Below are ionisation energy and electron affinity of 19 films with (110) faces. None of the values is measured. They were computed in the unnamed code with r2SCAN.

```
crystal,crystal structure,film,ionisation energy (eV),electron affinity (eV)
Cs2SiF6(110),Fm-3m,9.4 Å,8.21,0.811
PaYO4(110),I4_1/amd,7.5 Å,5.14,1.817
Li2SiO3(110),Cmc2_1,13.7 Å,7.11,2.002
MgO(110),–,"10 Å, Mg at the surface",4.84,2.148
AlN(110),zinc blende,15.5 Å,5.82,2.523
CuI(110),zinc blende,8.4 Å,4.82,2.685
CaMgGe(110),half-Heusler,9.6 Å,3.67,2.687
Ti3Pb2O8(110),C2/m,5.3 Å,5.84,2.736
CdPb4Te5(110),I4/m,7.1 Å,4.52,3.348
Ge(110),diamond,"10.2 Å, H-capped",4.45,3.434
HfSiO4(110),I4_1/amd,4.7 Å,8.16,3.599
Mg2As2O7(110),C2/m,5.2 Å,8.02,3.783
ZrCoBi(110),half-Heusler,6.6 Å,4.00,3.932
Ga2GeTe(110),I-42d,16.8 Å,4.79,3.971
NiMoO4(110),Cmcm,14.1 Å,5.30,4.132
InAs(110),zinc blende,10.8 Å,5.09,4.138
CdS(110),zinc blende,10.3 Å,6.21,4.224
ZnCdO2(110),–,"9 Å, Cd at the surface",4.89,4.514
WSiO4(110),I4_1md,4.3 Å,5.98,5.075
```

The ionisation energy spans from 3.67 eV for CaMgGe(110) to 8.21 eV for Cs2SiF6(110). There is no clear pattern between the ionisation energy and the electron affinity in this data. Of the crystals listed, 4 contain silicon. On average, their ionisation energy is 7.37 eV. For the others it is 5.16 eV. Compare MgO(110) and Ga2GeTe(110). Their ionisation energies are 4.84 eV and 4.79 eV, nearly equal. Their electron affinities are 2.148 eV and 3.971 eV, clearly apart.